I run PET-OMat-S calculations in UPET 0.3.1 for 9 crystals that contain germanium, and the table shows the resulting Poisson's ratio, estimated Vickers hardness and elastic constant C33.

| crystal | Poisson's ratio | estimated Vickers hardness (GPa) | C33 (GPa) |
|---|---|---|---|
| Si2Ge3Sn2C (R3m) | 0.3752 | 2 | 139 |
| Si3Ge4Sn3 (R3m) | 0.2319 | 5 | 114 |
| Si2Ge3Sn (I-4m2) | 0.2338 | 6 | 96 |
| Si4GeSn (P3m1) | 0.2289 | 7 | 147 |
| Si3Ge3SnC (R3m) | 0.2551 | 7 | 157 |
| Si7Ge4C3 (R3m) | 0.2702 | 8 | 239 |
| Si9Ge (I-4) | 0.2162 | 9 | 144 |
| Si6GeC7 (I-4m2) | 0.1621 | 27 | 366 |
| SiGe5N8 (R-3m) | 0.1751 | 27 | 549 |

I see a tendency for the estimated Vickers hardness to be higher in crystals whose elastic constant C33 is higher. Against this tendency, Si2Ge3Sn2C has a higher elastic constant C33 than Si2Ge3Sn (139 GPa against 96 GPa) and yet a lower estimated Vickers hardness (2 GPa against 6 GPa).